# Layer spacing, energy above the bulk and mean nearest-neighbour distance in sheets that contain oxygen

For 19 sheets that contain oxygen, the layer spacing, energy above the bulk and mean nearest-neighbour distance given below were calculated with PBE+D3(BJ), using VASP 6.6.1.

```
crystal        form  layer spacing (Å)  energy above the bulk (J/m²)  mean nearest-neighbour distance (Å)
Si3GeC2O4  2 layers              6.261                          0.40                               1.7298
AlGaO3     2 layers              6.958                          0.96                               1.8353
Ge2CO2     2 layers              6.266                          0.38                               1.8466
ScAlO3     2 layers              6.952                          1.45                               1.8528
Hg2GeO4    2 layers              3.171                          0.69                               1.8576
Ti2CO2     3 layers              5.930                          0.58                               1.8790
NiO2       2 layers              4.455                          0.34                               1.8805
Mn2CrO6    2 layers              4.651                          0.27                               1.9134
PtO2       5 layers              4.258                          0.48                               2.0453
HfO2       3 layers              4.682                          0.36                               2.0993
SnO2       2 layers              4.632                          0.34                               2.1182
ZnSn5O6    2 layers              4.813                          0.48                               2.1618
CdSn5O6    2 layers              4.762                          0.65                               2.1913
SnPb3O4    2 layers              5.886                          0.48                               2.2153
NbSeO      2 layers              5.657                          0.51                               2.2644
SnPbO2     2 layers              5.217                          0.55                               2.2816
Sb2S2O     2 layers             13.436                          0.65                               2.4219
Sr2CuI2O2  2 layers              9.798                          0.33                               2.5647
BiClO      2 layers              7.438                          0.44                               2.5736
```

The highest and lowest values of the energy above the bulk are those of ScAlO3 (1.45 J/m²) and Mn2CrO6 (0.27 J/m²). The energy above the bulk does not vary in any consistent way with the layer spacing among these crystals. AlGaO3 and ScAlO3 differ little in layer spacing, 6.958 Å compared with 6.952 Å, but considerably in energy above the bulk, 0.96 J/m² compared with 1.45 J/m².